We consider 8 crystals that contain antimony. Their Debye temperature and estimated Vickers hardness were computed in SIESTA 5.4.2 at the LDA level and are listed below.

```
crystal             elastic Debye temperature (K)  estimated Vickers hardness (GPa)
In2SbAs (P-4m2)                             218.4                              3.67
GaInSb2 (P3m1)                              221.3                              3.80
Ga2InSb3 (P3m1)                             227.0                              3.90
InAlSb2 (R3m)                               240.1                              4.02
GaSb (zinc blende)                          259.2                              4.86
Al2SbAs (P-4m2)                             330.5                              5.30
Ga2SbAs (P-4m2)                             289.1                              5.49
Ga4SbP3 (Amm2)                              371.2                              6.99
```

The Debye temperature spans a range from 218.4 K for In2SbAs to 371.2 K for Ga4SbP3. Crystals with a higher estimated Vickers hardness tend to have a higher Debye temperature as well. The rule is not strict.

Compare Ga2SbAs and Al2SbAs. The estimated Vickers hardness of Ga2SbAs is higher, at 5.49 GPa against 5.30 GPa. Yet its Debye temperature is lower: 289.1 K against 330.5 K. A single element changes in the series Al2SbAs 330.5 K, Ga2SbAs 289.1 K, In2SbAs 218.4 K, each time to the one below it. The Debye temperature goes down each time. The 4 crystals that contain indium have a mean Debye temperature of 226.7 K. For the others, the mean is 312.5 K.